# Density of states near the Fermi level, formation energy and Fermi velocity of crystals of space group R-3m

Here I have collected density of states near the Fermi level, formation energy and Fermi velocity for 12 crystals of space group R-3m. All values were calculated with r2SCAN, using the unnamed code.

```
crystal  DOS within 0.2 eV of the Fermi level (states/eV per atom)  formation energy (eV/atom)  mean Fermi velocity (×10⁵ m/s)
InCd2N                                                         0.4                      0.3345                           5.368
W2SiC                                                          0.5                      0.1416                           5.267
Zn2InN                                                         0.2                      0.1413                           5.941
GaInSb2                                                        0.6                      0.0157                           9.113
ZnCu                                                           0.3                     -0.0646                          12.030
TiGe                                                           0.8                     -0.2808                           3.907
ThPb                                                           0.8                     -0.2841                           5.143
TiNbC2                                                         0.3                     -0.9018                           6.501
Y2CN                                                           0.7                     -1.0175                           3.680
Sc2TeSe                                                        0.6                     -1.5721                           3.291
ScVN2                                                          0.5                     -1.6764                           3.452
VPbO2                                                          0.5                     -1.8396                           3.011
```

- The formation energy is highest for InCd2N, with 0.3345 eV/atom, and lowest for VPbO2, with -1.8396 eV/atom.
- Broadly, a higher formation energy comes with a higher Fermi velocity in this table, although the pattern is not strict.
- For InCd2N and ZnCu the order is different: InCd2N has the higher formation energy (0.3345 eV/atom versus -0.0646 eV/atom), while its Fermi velocity (5.368 ×10⁵ m/s) is lower than that of ZnCu (12.030 ×10⁵ m/s).
- Averaged over the 3 crystals that contain indium, the formation energy is 0.1638 eV/atom. For the rest it is -0.8328 eV/atom.